Below are the formation energy, lattice parameter a and Young's modulus of 15 crystals with the cubic perovskite structure, all calculated with PBEsol in VASP 6.6.1.

| crystal | formation energy (eV/atom) | a (Å) | Young's modulus (GPa) |
|---|---|---|---|
| LuCuO3 | -1.80 | 3.718 | 225 |
| YVO3 | -2.82 | 3.770 | 183 |
| SrVO3 | -2.90 | 3.816 | 299 |
| GaBiO3 | -1.46 | 3.853 | 250 |
| CuWO3 | -1.33 | 3.863 | 116 |
| MgSnO3 | -1.57 | 3.989 | 192 |
| LaScO3 | -3.44 | 4.029 | 243 |
| CsMoF3 | -1.79 | 4.280 | 69 |
| KPtF3 | -1.55 | 4.304 | 34 |
| NaCdF3 | -2.23 | 4.367 | 51 |
| SrHfS3 | -1.73 | 4.912 | 105 |
| CsGeBr3 | -1.26 | 5.464 | 37 |
| TlGeI3 | -0.54 | 5.726 | 31 |
| TlPbBr3 | -0.85 | 5.823 | 18 |
| RbSnI3 | -1.04 | 6.148 | 20 |

There is a tendency for a higher Young's modulus to come with a lower formation energy. Against this, GaBiO3 has a higher Young's modulus than NaCdF3 (250 GPa against 51 GPa), while its formation energy is higher: -1.46 eV/atom against -2.23 eV/atom.

The 7 crystals that contain oxygen have a mean formation energy of -2.19 eV/atom, and the others one of -1.37 eV/atom. The highest formation energy belongs to TlGeI3 (-0.54 eV/atom), while LaScO3 has the lowest (-3.44 eV/atom).